Fermi velocity, Young's modulus, mean nearest-neighbour distance and product of resistivity and mean free path of crystals that contain tin

The table lists Fermi velocity, Young's modulus, mean nearest-neighbour distance and product of resistivity and mean free path for 6 crystals that contain tin. All values were calculated with r2SCAN in the unnamed code.

```
crystal   structure  mean Fermi velocity (×10⁵ m/s)  Young's modulus (GPa)  mean nearest-neighbour distance (Å)  resistivity × mean free path (×10⁻¹⁶ Ω m²)
AuSn      NiAs type                           11.85                  63.01                                2.838                                        11.0
CuAgSn2       P-3m1                           10.72                  78.45                                2.690                                        10.1
SnSb      rock salt                           14.47                  79.24                                3.069                                         9.9
AuPdSnSb       P3m1                            8.97                  79.26                                2.770                                        12.0
IrSn2      fluorite                            8.07                 100.73                                2.758                                        12.1
SnP       rock salt                           14.19                 103.78                                2.776                                         9.2
```

For the Young's modulus, AuSn marks the low end of the table and SnP the high end. Between the mean nearest-neighbour distance and the Young's modulus, this table shows no clear connection.